## Crystals of three elements, with calculated longitudinal speed of sound and estimated Vickers hardness

Calculations with r2SCAN+SOC in the unnamed code gave the longitudinal speed of sound and estimated Vickers hardness shown here. The table contains 8 crystals of three elements.

```
crystal    structure  longitudinal speed of sound (km/s)  estimated Vickers hardness (GPa)
GaIn3N4           Pm                                 5.9                              9.92
In4PN3         P-43m                                 5.3                              6.78
Ga4PN3         P-43m                                 7.1                             13.45
Ga7Sb3As4         R3                                 4.7                              6.22
AlIn3N4           Pm                                 6.3                             10.37
Al4PN3         P-43m                                 9.9                             14.55
Ga7Sb3P4          R3                                 5.2                              6.98
Ga3In2As5         C2                                 4.6                              5.85
```

The largest value of the longitudinal speed of sound is 9.9 km/s, for Al4PN3. The smallest is 4.6 km/s, for Ga3In2As5. As a rule, a higher longitudinal speed of sound comes with a higher estimated Vickers hardness. The trend is clear but not strict. In4PN3 and Ga7Sb3P4 go against this tendency. In4PN3 has the higher longitudinal speed of sound of the two (5.3 km/s against 5.2 km/s). Yet its estimated Vickers hardness is lower (6.78 GPa against 6.98 GPa). Split the table by whether the crystals contain nitrogen. The 5 that do have a mean longitudinal speed of sound of 6.9 km/s. The others average 4.8 km/s. In the series Al4PN3 9.9 km/s, Ga4PN3 7.1 km/s, In4PN3 5.3 km/s, only one element changes, moving down its group. The longitudinal speed of sound decreases every time.